# Calculated Debye temperature and band gap of crystals that contain gallium

The following table summarizes the Debye temperature and band gap calculated for 14 crystals that contain gallium, where every calculation used PBE in the unnamed plane-wave code.

| crystal | elastic Debye temperature (K) | band gap (eV) |
|---|---|---|
| Ga2InAs2P (P3m1) | 304.2 | 0.00 |
| GaCd3C (Pm-3m) | 159.2 | 0.00 |
| Ga2SbAs (R3m) | 275.9 | 0.00 |
| Ga5In3N8 (P3m1) | 487.0 | 0.31 |
| YGaIn2N4 (Cm) | 368.7 | 0.42 |
| Ga3In2N5 (C2) | 490.1 | 0.53 |
| Sr3GaN3 (P6_3/m) | 352.0 | 0.58 |
| GaAlAs2 (Pmn2_1) | 351.0 | 0.94 |
| GaP (zinc blende) | 428.3 | 1.58 |
| AlGaIn2O6 (Pm) | 527.7 | 1.60 |
| ScAlGa2N4 (Cm) | 734.7 | 1.85 |
| AlGa5N6 (Cm) | 643.1 | 2.04 |
| Sc3Al2GaN6 (R3) | 587.1 | 2.73 |
| ScGaO3 (R32) | 595.3 | 3.71 |

Among the crystals in the table, ScAlGa2N4 has the highest Debye temperature (734.7 K), whereas GaCd3C has the lowest (159.2 K). A higher Debye temperature is mostly found in crystals whose band gap is also larger. For GaAlAs2 and Ga5In3N8 the tendency does not hold. With 0.94 eV, the band gap of GaAlAs2 is larger than the 0.31 eV of Ga5In3N8, yet its Debye temperature, 351.0 K, is lower than 487.0 K. Averaged over the 3 crystals that contain scandium, the Debye temperature is 639.0 K, compared with 398.8 K for the others.

Compared with measured values, the band gaps from PBE are usually smaller.